The following table collects elastic constants C11 for 19 crystals with the rock-salt structure. These are calculated values, obtained with AM05 using SIESTA. The mean atomic mass in the table is not a result of the calculations. It follows directly from the formula.

\begin{tabular}{lrr}
\hline
crystal & C11 (GPa) & mean atomic mass (u) \\
\hline
KI & 24.2 & 83 \\
KH & 27.0 & 20 \\
KCl & 36.6 & 37 \\
NaH & 42.0 & 12 \\
LiH & 88.6 & 4 \\
SnTe & 134.2 & 123 \\
SnSb & 143.1 & 120 \\
PbO & 168.2 & 112 \\
YAs & 202.1 & 82 \\
YP & 219.2 & 60 \\
InN & 276.6 & 64 \\
TaGe & 406.7 & 127 \\
HfC & 553.5 & 95 \\
HfN & 629.2 & 96 \\
TaB & 639.5 & 96 \\
VN & 683.6 & 32 \\
NbN & 711.9 & 53 \\
MoC & 750.3 & 54 \\
TaC & 784.1 & 96 \\
\hline
\end{tabular}

Of all the crystals listed, TaC has the highest elastic constant C11, at 784.1 GPa. The lowest elastic constant C11 belongs to KI, at 24.2 GPa. No clear connection between the mean atomic mass and the elastic constant C11 can be seen among the crystals listed. The mean elastic constant C11 is 696.0 GPa for the 3 crystals that contain carbon, and 277.0 GPa for those that do not.